Point defects in crystals that contain hafnium, calculated gap between filled and empty levels, defect formation energy, outward shift of the neighbours and maximum shift of a host atom

The table lists gap between filled and empty levels, defect formation energy, outward shift of the neighbours and maximum shift of a host atom for 21 point defects in crystals that contain hafnium, calculated with PBE+D3(BJ) in VASP.

| crystal | crystal structure | defect | gap between filled and empty levels (eV) | defect formation energy (eV) | mean outward shift of neighbours (Å) | max. shift of a host atom (Å) |
|---|---|---|---|---|---|---|
| HfCl4 | P2/c | Cl vacancy (2-fold site), cell of 29 atoms | 0.993 | 4.031 | 0.0 | 0.775 |
| HfSn3SeS7 | P3m1 | Se-on-S antisite (site 4 of 7), cell of 36 atoms | 0.628 | 0.281 | 0.0 | 0.041 |
| ZrHf2SeS5 | P3m1 | Zr vacancy, cell of 35 atoms | 0.591 | 6.826 | 0.0 | 0.856 |
| ZrHf3Se2S6 | Cm | S-on-Se antisite (site 2 of 2), cell of 24 atoms | 0.571 | -0.567 | 0.0 | 0.031 |
| HfPtSe2S2 | Pm | S-on-Pt antisite, cell of 24 atoms | 0.542 | 1.891 | 0.0 | 0.386 |
| HfSnS4 | P-3m1 | S vacancy (next to 3 Sn), cell of 23 atoms | 0.539 | 1.861 | 0.0 | 0.684 |
| ZrHf2Se3S3 | P3m1 | Zr-on-Hf antisite (site 1 of 2), cell of 36 atoms | 0.431 | 0.044 | 0.0 | 0.026 |
| ZrHfSeS3 | P3m1 | Hf vacancy (next to 6 S), cell of 35 atoms | 0.359 | 7.296 | -0.2 | 0.945 |
| Hf2TiS6 | P-3m1 | Hf-on-Ti antisite, cell of 36 atoms | 0.279 | -1.010 | 0.1 | 0.076 |
| ZrHfSe2S2 | P-3m1 | S-on-Se antisite, cell of 24 atoms | 0.217 | -0.556 | 0.0 | 0.024 |
| ZrHfSe4 | P-3m1 | Hf-on-Zr antisite, +1.5% biaxial strain in the (0001) plane, cell of 24 atoms | 0.172 | 0.030 | 0.0 | 0.018 |
| HfSnSe2S2 | P3m1 | S vacancy (next to 3 Sn), −3.6% biaxial strain in the (0001) plane, cell of 23 atoms | 0.077 | 1.702 | 0.0 | 0.629 |
| Hf2TiSe3S3 | P3m1 | S-on-Se antisite (site 2 of 3), cell of 36 atoms | 0.076 | -0.569 | 0.0 | 0.035 |
| Hf3Se2S4 | P-3m1 | Se-on-S antisite (site 1 of 2), cell of 36 atoms | 0.058 | 0.536 | 0.0 | 0.038 |
| HfSn2Se6 | C2/m | Hf-on-Sn antisite, cell of 27 atoms | 0.000 | -2.751 | 0.0 | 0.100 |
| ZrHf3S8 | P-3m1 | S vacancy (site 1 of 4), cell of 35 atoms | 0.000 | 4.081 | 0.3 | 0.338 |
| Hf3SeS5 | Cm | S vacancy (site 3 of 5), cell of 26 atoms | 0.000 | 3.981 | 0.3 | 0.320 |
| HfSe2 | CdI2 type | Se vacancy, +1.5% biaxial strain in the (0001) plane, cell of 26 atoms | 0.000 | 1.534 | 0.3 | 0.336 |
| HfSn3S8 | Cm | Sn vacancy (site 2 of 3), cell of 23 atoms | 0.000 | 3.376 | -0.4 | 2.006 |
| ZrHf3Se3S5 | Pm | Se vacancy (site 3 of 3), cell of 35 atoms | 0.000 | 3.174 | 0.3 | 0.361 |
| HfSnSe4 | P-3m1 | Hf vacancy, cell of 23 atoms | 0.000 | 6.899 | -0.1 | 0.090 |

A higher defect formation energy generally goes with a larger maximum shift of a host atom here, though not in every case. One exception: the defect formation energy of the Hf vacancy in HfSnSe4 is higher than that of the S vacancy in HfSnS4, 6.899 eV against 1.861 eV, yet its maximum shift of a host atom, 0.090 Å, is smaller than 0.684 Å. Crystals that contain selenium (16 of them) average 0.265 Å in maximum shift of a host atom. The others average 0.776 Å. The defect energies are for neutral defects, with atoms exchanged with the pure elements.